### Data set on crystals of space group P3m1, with density and volume per atom

PW91 calculations in SIESTA 5.4.2 gave the density and volume per atom listed here for 14 crystals of space group P3m1. The mean atomic mass was not calculated but followed from the formula.

| crystal | density (g/cm³) | volume per atom (Å³) | mean atomic mass (u) |
|---|---|---|---|
| InCu2Ag | 9.0 | 16.076 | 87.4 |
| Hg6SeS5 | 7.5 | 26.711 | 120.2 |
| Si2SnPb5 | 6.8 | 36.847 | 151.4 |
| GaInN2 | 6.3 | 14.111 | 53.1 |
| Ge5Sn7 | 5.2 | 31.725 | 99.5 |
| AlInSbAs | 4.7 | 30.156 | 84.6 |
| Al3NiCu | 4.7 | 14.500 | 40.6 |
| AlInSbP | 4.3 | 28.409 | 73.6 |
| CaGaGeH | 4.2 | 17.964 | 45.9 |
| CsRbZrF6 | 4.2 | 18.703 | 47.1 |
| Al2GaN3 | 4.1 | 11.078 | 27.6 |
| AlBPN | 2.9 | 11.761 | 20.7 |
| Al2PN | 2.7 | 15.459 | 24.7 |
| Mg8SeS7 | 2.1 | 24.085 | 31.1 |

The volume per atom ranged from 11.078 Å³ for Al2GaN3 to 36.847 Å³ for Si2SnPb5. Where the volume per atom was larger, the mean atomic mass was mostly higher too.

Against this tendency, Mg8SeS7 had a larger volume per atom than GaInN2 (24.085 Å³ and 14.111 Å³) but a lower mean atomic mass (31.1 u and 53.1 u). Of the crystals listed, 4 contain nitrogen. Their mean volume per atom was 13.102 Å³, that of the others 24.518 Å³. With PW91, volumes tend to come out slightly too large and densities correspondingly slightly too low.